Computed band gap, effective hole mass and volume per atom of crystals that contain sulfur

We calculate the band gap, effective hole mass and volume per atom of 14 crystals that contain sulfur with PBEsol in Quantum ESPRESSO and collect the values in the table below.

```json
[
  {"crystal": "CdSnS2 (P-4m2)", "band gap (eV)": 0.5, "hole mass (mₑ)": 0.8, "volume per atom (Å³)": 28.551},
  {"crystal": "VCu3SeS3 (R3m)", "band gap (eV)": 1.0, "hole mass (mₑ)": 0.6, "volume per atom (Å³)": 19.218},
  {"crystal": "BaTiSO2 (P4/mmm)", "band gap (eV)": 0.5, "hole mass (mₑ)": 0.6, "volume per atom (Å³)": 15.828},
  {"crystal": "Li8Se3S (Pm-3m)", "band gap (eV)": 2.8, "hole mass (mₑ)": 0.6, "volume per atom (Å³)": 16.892},
  {"crystal": "Mg3CdSeS3 (P3m1)", "band gap (eV)": 2.0, "hole mass (mₑ)": 0.6, "volume per atom (Å³)": 23.946},
  {"crystal": "Zr2SN2 (P-3m1)", "band gap (eV)": 0.5, "hole mass (mₑ)": 0.4, "volume per atom (Å³)": 14.245},
  {"crystal": "Y2Tl2Te3S (Cm)", "band gap (eV)": 0.8, "hole mass (mₑ)": 0.4, "volume per atom (Å³)": 30.785},
  {"crystal": "CaPbS2 (R-3m)", "band gap (eV)": 1.6, "hole mass (mₑ)": 0.3, "volume per atom (Å³)": 24.168},
  {"crystal": "ScAgS2 (R-3m)", "band gap (eV)": 1.2, "hole mass (mₑ)": 0.3, "volume per atom (Å³)": 18.532},
  {"crystal": "Zn4TeSeS2 (Cm)", "band gap (eV)": 0.9, "hole mass (mₑ)": 0.3, "volume per atom (Å³)": 22.018},
  {"crystal": "ZnCd3S4 (P-4m2)", "band gap (eV)": 1.1, "hole mass (mₑ)": 0.3, "volume per atom (Å³)": 23.309},
  {"crystal": "ZnCd3Se2S2 (Cm)", "band gap (eV)": 0.8, "hole mass (mₑ)": 0.3, "volume per atom (Å³)": 24.964},
  {"crystal": "CaPb3Se2S2 (R-3m)", "band gap (eV)": 0.6, "hole mass (mₑ)": 0.2, "volume per atom (Å³)": 26.342},
  {"crystal": "Zn2HgSe2S (I-4m2)", "band gap (eV)": 0.4, "hole mass (mₑ)": 0.1, "volume per atom (Å³)": 23.211}
]
```

Knowing the effective hole mass tells us little about the band gap here.